# Table of minimum direct gaps for crystals that contain indium

Listed here are 6 crystals that contain indium with their minimum direct gaps, as calculated with PBE0-1/3 in VASP. The structures used here had been relaxed beforehand with r2SCAN, not with the method of the calculations themselves. The mean atomic mass in the table is not a result of the calculations. It follows directly from the formula.

```
crystal	structure	mean atomic mass (u)	minimum direct gap (eV)
Ga2InSb2As	I-4m2	95.5	1.4
In7As3P4	R3m	82.3	1.9
InAlSb2	R3m	96.3	2.1
AlInAs2	R3m	72.9	2.5
InP	zinc blende	72.9	2.5
Ga2InAsP2	I-4m2	65.2	2.7
```

No crystal here exceeds the minimum direct gap of Ga2InAsP2, which is 2.7 eV, and none falls below that of Ga2InSb2As, which is 1.4 eV. A higher mean atomic mass mostly goes with a smaller minimum direct gap in this table. Compare InAlSb2 and Ga2InSb2As. Although the mean atomic mass of InAlSb2 (96.3 u) is higher than that of Ga2InSb2As (95.5 u), the minimum direct gap of InAlSb2 (2.1 eV) is larger than that of Ga2InSb2As (1.4 eV). A near match in mean atomic mass (95.5 u for Ga2InSb2As, 96.3 u for InAlSb2) does not bring a match in minimum direct gap, which is 1.4 eV and 2.1 eV respectively.